# Summary of mean nearest-neighbour distance, effective electron mass, band gap and effective hole mass for crystals that contain tellurium

All values in the table are calculated. They cover the mean nearest-neighbour distance, effective electron mass, band gap and effective hole mass of 7 crystals that contain tellurium and come from r2SCAN runs in VASP.

| crystal | structure | mean nearest-neighbour distance (Å) | electron mass (mₑ) | band gap (eV) | hole mass (mₑ) |
|---|---|---|---|---|---|
| Cs2TeI4Cl2 | I4/mmm | 3.068 | 0.4 | 1.72 | 1.03 |
| Mg5Te3Se2 | R3m | 2.660 | 0.2 | 2.42 | 0.56 |
| CsK3Ti2Ag4Te8 | Amm2 | 2.926 | 1.0 | 1.07 | 0.44 |
| Mg7HgTe8 | Pm | 2.798 | 0.2 | 1.74 | 0.44 |
| LiIn3P2Te2 | P-4m2 | 2.633 | 0.1 | 1.13 | 0.31 |
| Zn3CdTe2Se2 | Cmm2 | 2.551 | 0.1 | 1.23 | 0.25 |
| Cd2HgTeSeS | C2 | 2.646 | 0.1 | 0.41 | 0.14 |

On the whole, the effective electron mass is larger where the mean nearest-neighbour distance is larger. Compare Cs2TeI4Cl2 and CsK3Ti2Ag4Te8: 3.068 Å against 2.926 Å for the mean nearest-neighbour distance, but 0.4 mₑ against 1.0 mₑ for the effective electron mass, so the effective electron mass of Cs2TeI4Cl2 is smaller despite its larger mean nearest-neighbour distance. At the top end, Cs2TeI4Cl2 reaches a mean nearest-neighbour distance of 3.068 Å, and at the bottom end Zn3CdTe2Se2 has 2.551 Å.